Defect formation energy, outward shift of the neighbours and maximum shift of a host atom for a set of point defects in crystals that contain lanthanum

Below are defect formation energy, outward shift of the neighbours and maximum shift of a host atom of 10 point defects in crystals that contain lanthanum. They come from SevenNet-l3i5 calculations run in SevenNet 0.13.0.

```
crystal	crystal structure	defect	defect formation energy (eV)	mean outward shift of neighbours (Å)	max. shift of a host atom (Å)
Ba2LaNbO6	I4/m	O vacancy (6-fold site), cell of 39 atoms	5.18	0.07	0.21
LaYAl2O6	R32	La-on-Y antisite, cell of 40 atoms	-0.15	0.10	0.10
La5YO9	Cm	O vacancy (site 4 of 9), cell of 44 atoms	6.02	0.15	0.31
La3YO6	P3m1	La vacancy (site 1 of 3), cell of 29 atoms	12.10	0.38	1.09
LaPb3	P4/mmm	La vacancy, +1% biaxial strain in the (001) plane, cell of 31 atoms	2.32	-0.12	0.14
LaScTa2O8	Cm	O vacancy (site 4 of 8), cell of 23 atoms	5.93	0.16	0.25
LaOF	R-3m	La vacancy, cell of 23 atoms	13.92	0.25	0.29
LaOs4As12	Im-3	As-on-Os antisite, cell of 34 atoms	1.60	0.14	0.15
LaGa3Pd2	P6/mmm	La vacancy, cell of 35 atoms	3.33	-0.03	0.08
LaLuY2O6	P3m1	O vacancy (next to 3 La, 6 O and 3 Y), cell of 29 atoms	6.88	0.01	0.17
```

The maximum shift of a host atom ranges from 0.08 Å for the La vacancy in LaGa3Pd2 to 1.09 Å for the La vacancy in La3YO6. The outward shift of the neighbours and the maximum shift of a host atom tend to rise together. The tendency does not hold for the La-on-Y antisite in LaYAl2O6 and the O vacancy in LaLuY2O6. The La-on-Y antisite in LaYAl2O6 has a larger outward shift of the neighbours (0.10 Å vs. 0.01 Å). Its maximum shift of a host atom is nonetheless smaller (0.10 Å vs. 0.17 Å). All defects are treated as neutral. The energies refer to exchange of atoms with the pure elements.